The table below lists the density of states near the Fermi level and surface energy of 14 films with (001) faces, all calculated with PBEsol in SIESTA.

```
crystal       crystal structure    film  DOS within 0.2 eV of the Fermi level (states/eV per atom)  surface energy (J/m²)
W2C(001)                   Pbcn  10.4 Å                                                      0.634                    3.9
Hf2TiN3(001)               Immm  18.7 Å                                                      0.479                    3.2
HfMoSi(001)                Pnma  16.3 Å                                                      0.508                    2.8
RuO2(001)                rutile   4.7 Å                                                      0.700                    2.4
NiSi(001)                  Pnma   8.3 Å                                                      0.436                    2.3
Cu2Rh(001)               I4/mmm  10.9 Å                                                      1.075                    2.2
Hf3C2N(001)              I4/mmm  13.7 Å                                                      0.159                    2.1
NiRhAs(001)              P4/nmm  12.2 Å                                                      0.340                    1.8
TiNiSi2(001)               Pmmn   9.7 Å                                                      0.659                    1.5
SrNiO2(001)                Cmcm   5.6 Å                                                      0.718                    1.2
PdSn4(001)                 Ccce   6.4 Å                                                      0.468                    0.8
Ni3Sb4(001)                C2/m  15.7 Å                                                      0.547                    0.8
Ga(001)                    Cmce   9.0 Å                                                      0.314                    0.8
CoS2(001)                  Pa-3   8.1 Å                                                      0.490                    0.7
```

The density of states near the Fermi level ranges from 0.159 states/eV per atom for Hf3C2N(001) to 1.075 states/eV per atom for Cu2Rh(001). In this table the density of states near the Fermi level and the surface energy show no clear relation to each other. Split the table into the 3 crystals that contain hafnium and the rest. The mean density of states near the Fermi level is 0.382 states/eV per atom in the first group and 0.580 states/eV per atom in the second.